For 13 crystals of two elements, the bulk modulus and linear thermal expansion coefficient at 300 K below were calculated with PET-OMAD-S using UPET.

| crystal | structure | bulk modulus (GPa) | linear thermal expansion at 300 K (×10⁻⁶/K) |
|---|---|---|---|
| PbBr2 | Pnma | 19.91 | 31.9 |
| NaPb3 | Cu3Au type | 33.63 | 30.8 |
| Sr3Ca | Cu3Au type | 12.94 | 23.7 |
| BaO | rock salt | 72.64 | 17.8 |
| CaSi2 | I4_1/amd | 63.67 | 17.7 |
| Pd3Pb | Cu3Au type | 142.58 | 15.8 |
| BaH2 | fluorite | 31.17 | 15.6 |
| PtSn2 | fluorite | 92.68 | 12.7 |
| PdPt3 | Cu3Au type | 254.42 | 9.4 |
| NbSi2 | P6_422 | 160.94 | 8.2 |
| CuRu | P4/mmm | 224.80 | 7.9 |
| OsRe | Pmma | 361.42 | 4.9 |
| ZrW2 | cubic Laves | 208.85 | 4.1 |

Crystals with a higher bulk modulus mostly have a smaller linear thermal expansion coefficient at 300 K. The tendency fails for BaO compared with BaH2: bulk modulus 72.64 GPa against 31.17 GPa, yet linear thermal expansion coefficient at 300 K 17.8 ×10⁻⁶/K against 15.6 ×10⁻⁶/K, so its linear thermal expansion coefficient at 300 K is larger despite its higher bulk modulus. Another exception concerns PdPt3, whose bulk modulus of 254.42 GPa is higher than the 208.85 GPa of ZrW2, but whose linear thermal expansion coefficient at 300 K of 9.4 ×10⁻⁶/K is larger than the 4.1 ×10⁻⁶/K of ZrW2. Of these crystals, PbBr2 has the largest linear thermal expansion coefficient at 300 K, at 31.9 ×10⁻⁶/K, and ZrW2 the smallest linear thermal expansion coefficient at 300 K, at 4.1 ×10⁻⁶/K. Of the crystals, 3 contain lead. Their mean linear thermal expansion coefficient at 300 K is 26.2 ×10⁻⁶/K, against 12.2 ×10⁻⁶/K for the rest.